Here we look at 11 point defects in crystals that contain copper. For each one, the table gives the change in volume per atom and density of states near the Fermi level, calculated with PBEsol using GPAW 26.7.0.

```
crystal	crystal structure	defect	change in volume (%)	DOS within 0.4 eV of the Fermi level (states/eV per atom)
SrGaCu2	R-3m	12.5% Cd	1.08	0.456
CuAg5Sn2	P2_1/m	25% Bi	2.43	0.256
CuAu2Sn3	P-3m1	25% Ag	-0.16	0.348
Al3Cu5	C2/m	Zn-doped, cell of 24 atoms	0.63	0.295
Al4NiCu3	P4/mmm	25% In	6.67	0.236
Al6Cu2Pt	P-3m1	16.7% Si	-2.07	0.287
Cu2Sb	P4/nmm	25% Sn	-0.69	0.298
CoCu5	P-3m1	20% Pd	6.34	0.649
Ni3Cu3Sn2	P-6m2	16.7% Ag	2.75	0.536
Cu5AuSn2	Amm2	25% As	-1.76	0.284
ZrCuSi2	P4/nmm	12.5% Hf	-0.22	0.393
```

The change in volume per atom runs from −2.07 % for Al6Cu2Pt with 16.7% Si up to 6.67 % for Al4NiCu3 with 25% In. In this table, the density of states near the Fermi level and the change in volume per atom are not related in any clear way.